**Crystals that contain palladium: mean nearest-neighbour distance, density, minimum direct gap and formation energy**

For 6 crystals that contain palladium, I calculated the mean nearest-neighbour distance, density, minimum direct gap and formation energy with r2SCAN in VASP 6.6.1. The results are in the table below.

| crystal | structure | mean nearest-neighbour distance (Å) | density (g/cm³) | minimum direct gap (eV) | formation energy (eV/atom) |
|---|---|---|---|---|---|
| CsNaPdI2Br4 | I-4m2 | 2.8360 | 4.44 | 0.849 | -1.0882 |
| Cs2PdPt2Se4 | Fmmm | 2.7516 | 6.66 | 0.995 | -0.8558 |
| LiHfAlPd | F-43m | 2.7220 | 8.53 | 1.556 | -0.6548 |
| PdP2 | Pa-3 | 2.2480 | 5.92 | 0.857 | -0.4447 |
| Rb2PdF6 | Fm-3m | 2.1659 | 4.21 | 2.712 | -2.3505 |
| Ca4PdO6 | R-3c | 2.1624 | 4.30 | 2.194 | -2.5739 |

The formation energy is highest for PdP2 and lowest for Ca4PdO6, at -0.4447 eV/atom and -2.5739 eV/atom. There is a general tendency for the density to be higher where the formation energy is higher. An exception can be seen in PdP2, whose formation energy (-0.4447 eV/atom) is higher than that of Cs2PdPt2Se4 (-0.8558 eV/atom), while its density (5.92 g/cm³) is lower than that of Cs2PdPt2Se4 (6.66 g/cm³).